Here I report calculated effective electron mass and mean nearest-neighbour distance for 7 crystals of three elements. All values come from PBE calculations carried out in GPAW.

| crystal | structure | electron mass (mₑ) | mean nearest-neighbour distance (Å) |
|---|---|---|---|
| Al2SiO5 | P-1 | 0.40 | 1.74 |
| Si7SnC8 | Pm | 0.35 | 1.91 |
| NbGaC2 | R3m | 0.34 | 2.03 |
| Zn5PbS6 | P3m1 | 0.98 | 2.39 |
| Pb2SeS | P3m1 | 0.31 | 2.91 |
| Pb3SeS2 | I4/mmm | 0.16 | 2.99 |
| TlPbI3 | cubic perovskite | 0.17 | 3.43 |

A larger effective electron mass mostly goes along with a smaller mean nearest-neighbour distance in this set. Compare Zn5PbS6 and Si7SnC8. The effective electron mass of Zn5PbS6 is larger (0.98 mₑ against 0.35 mₑ), but its mean nearest-neighbour distance is larger (2.39 Å against 1.91 Å), contrary to the tendency. In terms of mean nearest-neighbour distance, TlPbI3 (3.43 Å) and Al2SiO5 (1.74 Å) mark the two ends of the set.